For 6 crystals of space group P2_1/m that contain oxygen, we calculated the band gaps with LDA in FLEUR MaX-R8.1, and the results are listed in the table. The structures used here had already been relaxed with another method, PBEsol. Unlike the other columns, the mean atomic mass needs no calculation, since the formula alone fixes it.

```
crystal	band gap (eV)	mean atomic mass (u)
Mg2ZnO3	3.07	27.0
Mg2CdO3	1.91	34.8
LuAlO3	3.59	50.0
LuScO3	3.68	53.6
LuYO3	4.08	62.4
LaLuO3	3.76	72.4
```

You will see that mean atomic mass and band gap tend to rise together: where the mean atomic mass is higher, the band gap is mostly larger as well. Mg2CdO3 and Mg2ZnO3 run against this: Mg2CdO3 has the higher mean atomic mass (34.8 u against 27.0 u), yet its band gap is smaller (1.91 eV against 3.07 eV). Of all the crystals listed, LuYO3 has the largest band gap (4.08 eV) and Mg2CdO3 the smallest (1.91 eV).